## Crystals of space group P4/mmm and their calculated density of states near the Fermi level and Fermi velocity

For 12 crystals of space group P4/mmm, the density of states near the Fermi level and Fermi velocity were calculated with PBEsol using FLEUR MaX-R8.1, and the results are collected in the table below. Prior to these calculations, the crystal structures were relaxed with LDA. The mean atomic mass listed in the table is not a result of the calculations but follows directly from the chemical formula.

| crystal | DOS within 0.2 eV of the Fermi level (states/eV per atom) | mean Fermi velocity (×10⁵ m/s) | mean atomic mass (u) |
|---|---|---|---|
| Au2BiSb | 0.5 | 8.81 | 181.17 |
| NbAlRu2 | 0.3 | 4.63 | 80.51 |
| CuPbO2 | 0.3 | 4.78 | 75.69 |
| TaNbC2 | 0.3 | 8.75 | 74.47 |
| HfTiN2 | 0.4 | 7.85 | 63.59 |
| MnZn2Ni | 0.6 | 4.09 | 61.10 |
| MnFe2Ni | 1.7 | 2.52 | 56.33 |
| Mn2FeNi | 1.3 | 2.73 | 56.10 |
| TiCu | 1.0 | 4.24 | 55.71 |
| MnAl2Ni | 0.4 | 4.53 | 41.90 |
| CoNiB2 | 0.5 | 3.38 | 34.81 |
| CaCuO2 | 0.2 | 6.75 | 33.91 |

Crystals with a higher density of states near the Fermi level tend to have a lower Fermi velocity, although the relation is not strict. Au2BiSb departs from this tendency: its density of states near the Fermi level is higher than that of NbAlRu2 (0.5 states/eV per atom against 0.3 states/eV per atom), yet its Fermi velocity is higher (8.81 ×10⁵ m/s against 4.63 ×10⁵ m/s). Separating the 5 crystals that contain nickel from the remainder gives mean values of the Fermi velocity of 3.45 ×10⁵ m/s and 6.54 ×10⁵ m/s, respectively.